## Comparison of minimum direct gap and formation energy across crystals that contain zinc

Listed below are the minimum direct gap and formation energy of 14 crystals that contain zinc. None of the values is taken from experiment: each was calculated with LDA, with GPAW 26.7.0 used for the runs.

\begin{tabular}{lrr}
\hline
crystal & minimum direct gap (eV) & formation energy (eV/atom) \\
\hline
Cs2Zn3SN2 (P6/mmm) & 0.57 & -0.259 \\
Zn4Si3GeP8 (P-4) & 1.16 & -0.303 \\
ZnGa2Te4 (I-4) & 1.12 & -0.333 \\
ZnAl2Te4 (I-4) & 1.67 & -0.416 \\
ZnCd2Te2S (I-4m2) & 0.58 & -0.460 \\
ZnAlCuSe3 (Cm) & 0.64 & -0.625 \\
Zn4Se3S (Cm) & 1.44 & -0.719 \\
Mg3Zn2Cd3Se8 (Pm) & 1.16 & -0.823 \\
Zn3SeS2 (Cc) & 1.83 & -0.827 \\
Zn2Al2S5 (P-3m1) & 0.66 & -0.932 \\
Mg2ZnSeS2 (Cm) & 2.36 & -1.206 \\
MgZn2O3 (C2/m) & 2.39 & -2.086 \\
MgZnO2 (Pmc2\_1) & 2.17 & -2.320 \\
Mg3Zn2O5 (C2/m) & 3.11 & -2.475 \\
\hline
\end{tabular}

Of the crystals listed, Mg3Zn2O5 has the largest minimum direct gap (3.11 eV), while Cs2Zn3SN2 has the smallest minimum direct gap (0.57 eV). A tendency can be seen in the table: where the minimum direct gap is larger, the formation energy is usually lower. Exceptions do occur. For ZnAl2Te4, a minimum direct gap of 1.67 eV is found together with a formation energy of -0.416 eV/atom, and for Zn2Al2S5, a minimum direct gap of 0.66 eV together with a formation energy of -0.932 eV/atom. Thus ZnAl2Te4 has the larger minimum direct gap, but its formation energy is higher. A further exception is given by Zn4Si3GeP8 and ZnAlCuSe3: Zn4Si3GeP8 has the larger minimum direct gap (1.16 eV against 0.64 eV), yet its formation energy of -0.303 eV/atom is higher than the -0.625 eV/atom found for ZnAlCuSe3. Averaged over the 3 crystals that contain oxygen, the minimum direct gap comes to 2.56 eV, against 1.20 eV for the crystals that do not.